Computed values for crystals that contain oxygen: density and effective hole mass

Below, 9 crystals that contain oxygen are compared by their density and effective hole mass, each calculated with PBE as implemented in CP2K 2026.2.

| crystal | structure | density (g/cm³) | hole mass (mₑ) |
|---|---|---|---|
| LaLu2YO6 | P4/mmm | 7.413 | 0.846 |
| Sr2BiAsO6 | I4/m | 6.419 | 1.015 |
| Ti2GePbO6 | I4mm | 5.579 | 0.819 |
| KLiTaNbO6 | R3 | 5.408 | 1.727 |
| CeSO | half-Heusler | 5.390 | 1.276 |
| MgZnGe2O6 | R3 | 5.279 | 2.029 |
| BaCaTi2O6 | R3m | 4.770 | 1.303 |
| MgGe2O5 | Cmcm | 4.597 | 2.300 |
| MgV2O6 | C2/m | 2.966 | 3.744 |

There is a general trend for the density to be lower where the effective hole mass is larger. Not every crystal follows this pattern. Compare LaLu2YO6 and Ti2GePbO6, whose effective hole mass values are 0.846 mₑ and 0.819 mₑ, respectively. Although the effective hole mass of LaLu2YO6 is larger, its density (7.413 g/cm³) is higher than that of Ti2GePbO6 (5.579 g/cm³).